Results for crystals that contain silicon: density and volume per atom

Here are 13 crystals that contain silicon with their density and volume per atom, calculated with PET-MAD-S 1.6 using UPET 0.3.1.

| crystal | structure | density (g/cm³) | volume per atom (Å³) |
|---|---|---|---|
| NiPdSi2 | P2_1/m | 6.860 | 13.4 |
| NiPtSi2 | Pmc2_1 | 9.627 | 13.4 |
| SiSnC2 | P-4m2 | 5.452 | 13.0 |
| ZrVSi2 | P2_1/m | 5.370 | 15.3 |
| ZrWSi4 | F222 | 7.284 | 14.7 |
| BaSi2 | CdI2 type | 4.223 | 25.4 |
| Ti3TaSi2Ge2 | Pmmm | 7.086 | 15.4 |
| Ti3PtSi4 | P2_1/m | 6.305 | 14.8 |
| SiGe5Sb8 | Pm | 5.122 | 31.6 |
| VW2SiGe5 | Cm | 10.292 | 14.5 |
| Si3Ge4C | R3m | 4.210 | 19.1 |
| Hf2Ni3Si4 | Cmce | 8.973 | 13.3 |
| Rb3SiH7 | P4/mbm | 2.787 | 15.8 |

Broadly speaking, a crystal with a higher density has a smaller volume per atom, but the pattern is not strict. ZrWSi4 and SiSnC2 go the other way. The density is 7.284 g/cm³ for ZrWSi4 and 5.452 g/cm³ for SiSnC2, so higher for ZrWSi4, but the volume per atom of ZrWSi4 is larger, 14.7 Å³ against 13.0 Å³. Because density is mean atomic mass over volume per atom, the heavier atoms of ZrWSi4 (64.6 u on average, against 42.7 u for SiSnC2) outweigh its larger volume per atom. That is why ZrWSi4 is the denser one.